For 8 films with (110) faces, we calculated the band gap, ionisation energy and electron affinity with PBEsol, using GPAW 26.7.0, and gathered the results in the table. These calculations start from structures that had already been relaxed with another method, PBE.

\begin{tabular}{lrrrrr}
\hline
crystal & crystal structure & film & band gap (eV) & ionisation energy (eV) & electron affinity (eV) \\
\hline
NbNO(110) & I4\_1md & 4.2 Å & 1.018 & 5.585 & 4.57 \\
CaV2O6(110) & C2/m & 3.5 Å & 2.505 & 6.978 & 4.47 \\
GaP(110) & – & 12 Å, P at the surface & 1.128 & 5.358 & 4.23 \\
InSb(110) & – & 9 Å, Sb at the surface & 0.690 & 4.630 & 3.94 \\
LiCdAs(110) & half-Heusler & 11.2 Å & 0.362 & 4.259 & 3.90 \\
ZnTe(110) & zinc blende & 13.1 Å & 1.479 & 5.230 & 3.75 \\
SiC(110) & zinc blende & 9.2 Å, H-capped & 1.911 & 5.072 & 3.16 \\
LiCuO(110) & I4/mmm & 18.1 Å & 1.527 & 3.953 & 2.43 \\
\hline
\end{tabular}

NbNO(110) has the largest electron affinity in the table, at 4.57 eV, and LiCuO(110) the smallest, at 2.43 eV. Crystals with a higher ionisation energy tend to have a larger electron affinity as well, though not in every case. The trend does not hold for ZnTe(110) and InSb(110). With 5.230 eV against 4.630 eV, ZnTe(110) is the one whose ionisation energy is higher, but its electron affinity is smaller (3.75 eV against 3.94 eV).